We calculate the band gap, transverse speed of sound and elastic constant C33 of 19 crystals of four elements. We use PBEsol and run the calculations in the unnamed plane-wave code. The table below shows the results.

```
crystal	structure	band gap (eV)	transverse speed of sound (km/s)	C33 (GPa)
Li2GaInS4	I-4	2.529	2.406	60.93
Cs6BrCl3O	R-3c	2.245	1.269	25.46
Mg2AlAgSe4	I-42m	1.733	1.979	63.53
Sc2CuAgS4	I-42m	1.371	1.637	74.67
AlGaInN3	P3m1	0.818	3.802	364.04
BaSr3Sb2O	I4mm	0.687	2.263	60.17
Mg2Zn2TeSe3	R3m	0.437	2.067	92.59
AlGaIn2S6	P-6m2	0.339	2.681	152.16
Zn3Hg2SeS4	R3m	0.294	1.972	124.82
Zn6TeSeS4	P3m1	0.166	2.543	131.34
Hg5TeSeS3	R3m	0.000	1.342	85.36
In5AsP3N	R3m	0.000	2.341	132.03
AlIn2Sb2P	P3m1	0.000	2.245	99.92
Al5Ni2PtRu2	P4/mmm	0.000	3.273	318.64
Ti2Al9Ni2Cu2	P3m1	0.000	3.882	218.87
TiNb2CN2	I4/mmm	0.000	4.764	519.53
HfTa2CN2	P3m1	0.000	3.444	477.96
Ga5AsP3N	R3m	0.000	3.144	184.33
HfNb2WN4	P-6m2	0.000	3.913	611.17
```

At the top of the transverse speed of sound scale stands TiNb2CN2, with 4.764 km/s. At the bottom stands Cs6BrCl3O, with 1.269 km/s. The table shows a trend. The transverse speed of sound is usually higher in crystals whose elastic constant C33 is higher. An exception is Zn3Hg2SeS4 against Li2GaInS4: Zn3Hg2SeS4 has the higher elastic constant C33 of the two (124.82 GPa against 60.93 GPa), yet its transverse speed of sound of 1.972 km/s is lower than that of Li2GaInS4 (2.406 km/s). Group the crystals. Those that contain nitrogen (6 of them) average 3.568 km/s in transverse speed of sound. The remaining ones average 2.274 km/s.

Keep in mind that calculations of this kind cannot tell us whether every crystal here can be made. Some are only known on paper.